**Table of density and lattice parameter a, crystals of space group I4/mcm that contain tin**

Calculations with PET-MAD-S 1.6 in UPET gave density and lattice parameter a for 6 crystals of space group I4/mcm that contain tin. The results are listed below. The mean atomic mass comes from the formula, not from the calculations.

| crystal | mean atomic mass (u) | density (g/cm³) | a (Å) |
|---|---|---|---|
| KSn2I5 | 113.88 | 4.75 | 8.994 |
| RuSn2 | 112.83 | 9.60 | 6.362 |
| KSn2Br5 | 84.50 | 4.32 | 8.399 |
| SnPbO3 | 74.78 | 9.19 | 5.715 |
| KSn2Cl5 | 56.72 | 3.35 | 8.010 |
| SrSnO3 | 50.87 | 6.37 | 5.682 |

KSn2I5 has the largest lattice parameter a in the table, 8.994 Å. The smallest lattice parameter a belongs to SrSnO3, with 5.682 Å. Crystals with a larger lattice parameter a mostly have a higher mean atomic mass as well. KSn2Br5 and RuSn2 break the trend. The lattice parameter a is larger for KSn2Br5 (8.399 Å) than for RuSn2 (6.362 Å). The mean atomic mass is lower for KSn2Br5 (84.50 u) than for RuSn2 (112.83 u). Of the crystals in the table, 3 contain potassium. Mean lattice parameter a of this group: 8.468 Å. Mean lattice parameter a of the others: 5.920 Å.